### Crystals that contain silicon and their band gap and effective electron mass

Calculations with PW91 in GPAW 26.7.0 provide the band gap and effective electron mass of 12 crystals that contain silicon, which are given in the table below. The geometries entering these calculations come from an earlier relaxation with PBEsol. The mean atomic mass is included for reference. It is derived from the formula, not from the calculations.

```
crystal    structure  band gap (eV)  mean atomic mass (u)  electron mass (mₑ)
TiSi3O8         C222            3.1                    22                3.40
SiPbB2O6         R-3            4.5                    35                1.38
Al2SiO5         Pnnm            5.0                    20                0.91
SiTe2O6       P2_1/c            3.4                    42                0.91
HfTi2SiO8       Pmm2            1.7                    36                0.81
SiO2          P3_221            5.9                    20                0.76
ScGaSi2O7         C2            4.2                    26                0.68
Si2GeO6         C222            4.7                    25                0.54
Si2GeO6           C2            4.8                    25                0.54
SiSe2          I-42d            2.3                    62                0.54
SiS2          P3_221            2.3                    31                0.49
Mg2SiGeN4       P2_1            3.5                    26                0.31
```

The mean atomic mass does not follow the effective electron mass in any evident way here. Of the crystals listed, TiSi3O8 has the largest effective electron mass, 3.40 mₑ, and Mg2SiGeN4 the smallest, 0.31 mₑ.